Debye temperature and lattice parameter a calculated for crystals of space group P312

Calculations with MACE-MPA-0 in MACE 0.3.16 provided the Debye temperature and lattice parameter a of the 9 crystals of space group P312 listed here.

```json
[
  {"crystal": "Zr6CO", "elastic Debye temperature (K)": 350, "a (Å)": 5.7036},
  {"crystal": "SrBiSbO6", "elastic Debye temperature (K)": 335, "a (Å)": 5.4755},
  {"crystal": "CaBiAsO6", "elastic Debye temperature (K)": 402, "a (Å)": 5.2601},
  {"crystal": "BaNbAsO6", "elastic Debye temperature (K)": 378, "a (Å)": 5.2300},
  {"crystal": "TaPbAsO6", "elastic Debye temperature (K)": 330, "a (Å)": 5.2152},
  {"crystal": "SrNbAsO6", "elastic Debye temperature (K)": 407, "a (Å)": 5.1889},
  {"crystal": "CaNbAsO6", "elastic Debye temperature (K)": 466, "a (Å)": 5.1443},
  {"crystal": "PbSbPO6", "elastic Debye temperature (K)": 400, "a (Å)": 5.0224},
  {"crystal": "TiAl10W", "elastic Debye temperature (K)": 516, "a (Å)": 4.9051}
]
```

Of the crystals listed, Zr6CO has the largest lattice parameter a (5.7036 Å) and TiAl10W the smallest (4.9051 Å). As a tendency, the Debye temperature is lower for the crystals with a larger lattice parameter a. Zr6CO and TaPbAsO6 run against this tendency. The lattice parameter a is 5.7036 Å for Zr6CO and 5.2152 Å for TaPbAsO6, but the Debye temperature of Zr6CO, 350 K, is higher than that of TaPbAsO6, 330 K. The lattice parameter a hardly distinguishes TaPbAsO6 from SrNbAsO6, at 5.2152 Å and 5.1889 Å. The Debye temperature, at 330 K and 407 K, does. The series CaNbAsO6 5.1443 Å, SrNbAsO6 5.1889 Å, BaNbAsO6 5.2300 Å differs in one element only, taken down its group, and the lattice parameter a increases throughout.